**Computed values for crystals of space group R3m: Fermi velocity and density of states near the Fermi level**

Below, the Fermi velocity and density of states near the Fermi level of 9 crystals of space group R3m are shown. These values were obtained from HSE06 calculations in VASP. Relaxation of the structures was done beforehand, with r2SCAN. The mean atomic mass is not a result of the calculations. It follows from the formula.

<table>
<tr><th>crystal</th><th>mean Fermi velocity (×10⁵ m/s)</th><th>DOS within 0.2 eV of the Fermi level (states/eV per atom)</th><th>mean atomic mass (u)</th></tr>
<tr><td>BSbAsP</td><td>15.45</td><td>0.189</td><td>60</td></tr>
<tr><td>TaWSiC</td><td>5.10</td><td>0.591</td><td>101</td></tr>
<tr><td>TiTaCN</td><td>7.93</td><td>0.274</td><td>64</td></tr>
<tr><td>HfTiCN</td><td>8.11</td><td>0.239</td><td>63</td></tr>
<tr><td>TiMoCN</td><td>6.99</td><td>0.282</td><td>42</td></tr>
<tr><td>ZrPbPI</td><td>4.19</td><td>0.319</td><td>114</td></tr>
<tr><td>InBAsP</td><td>9.23</td><td>0.191</td><td>58</td></tr>
<tr><td>TiWSiC</td><td>4.71</td><td>0.569</td><td>68</td></tr>
<tr><td>ZrTiCN</td><td>8.15</td><td>0.240</td><td>41</td></tr>
</table>

The Fermi velocity and the density of states near the Fermi level tend to move in opposite directions. A higher Fermi velocity is mostly found with a lower density of states near the Fermi level. Against this tendency, the density of states near the Fermi level of TaWSiC (0.591 states/eV per atom) is higher than that of ZrPbPI (0.319 states/eV per atom), although TaWSiC has a higher Fermi velocity (5.10 ×10⁵ m/s against 4.19 ×10⁵ m/s). The density of states near the Fermi level ranges from 0.189 states/eV per atom for BSbAsP to 0.591 states/eV per atom for TaWSiC.